# Calculated density and minimum direct gap of crystals that contain caesium

The table below collects the density and minimum direct gap of 9 crystals that contain caesium, all of which were calculated with PBE in VASP.

```
crystal             density (g/cm³)  minimum direct gap (eV)
CsScHf2O6 (P4/mmm)            7.526                     2.06
Cs3Sb2Cl9 (P321)              3.180                     2.49
Cs2KScCl6 (Fm-3m)             2.756                     4.04
CsPt2Se3 (R-3m)               7.002                     1.03
CsPbI3 (Pnma)                 4.929                     2.55
CsSn2Cl5 (I4/mcm)             3.451                     3.17
Cs2LiInBr6 (Fm-3m)            4.219                     1.57
Cs2Ba2I3Cl3 (Pmmm)            3.192                     3.76
CsZr2InO6 (P4/mmm)            5.969                     0.44
```

In most cases, a crystal whose density is higher than that of another has the smaller minimum direct gap of the two, though some pairs depart from this pattern. The comparison between CsScHf2O6 and CsZr2InO6 does not fit this picture. The density of CsScHf2O6 is 7.526 g/cm³, higher than the 5.969 g/cm³ of CsZr2InO6, but the minimum direct gap of CsScHf2O6 is larger, at 2.06 eV compared with 0.44 eV. Within this set, Cs2KScCl6 has the largest minimum direct gap, at 4.04 eV, whereas CsZr2InO6 has the smallest minimum direct gap, at 0.44 eV. Averaging the minimum direct gap separately gives 3.37 eV for the 4 crystals that contain chlorine and 1.53 eV for the rest of the table.

With PBE, the calculated volumes generally exceed measured ones by a small margin, so that the densities are somewhat underestimated.